### Calculated values of effective electron mass and band gap for crystals of three elements

I ran BLYP calculations in SIESTA for 9 crystals of three elements, and the table gives the effective electron mass and band gap that came out of them.

```
crystal          electron mass (mₑ)  band gap (eV)
Li2AgCl3 (C2/m)                 0.5           3.08
Mg2SeS (P3m1)                   0.2           2.79
ScInN2 (Cm)                     0.2           1.23
SiGeO4 (P2_1)                   0.7           3.49
Sc2BN3 (P6_3mc)                 0.3           1.98
Zr4SeS7 (R3m)                   0.3           0.44
Al4AsP3 (R3m)                   0.4           1.70
YTaO4 (P2/c)                    1.9           3.93
Al2BN3 (P6_3mc)                 0.4           4.42
```

The largest band gap in the table belongs to Al2BN3, at 4.42 eV, and the smallest to Zr4SeS7, at 0.44 eV. On the whole, the effective electron mass is larger where the band gap is larger, though not in every case. Compare Mg2SeS with Zr4SeS7. Although Mg2SeS has the larger band gap, 2.79 eV against 0.44 eV, its effective electron mass of 0.2 mₑ is smaller than that of Zr4SeS7, 0.3 mₑ. A further exception is Al2BN3. Its band gap is larger than that of SiGeO4 (4.42 eV against 3.49 eV), yet its effective electron mass is smaller (0.4 mₑ against 0.7 mₑ).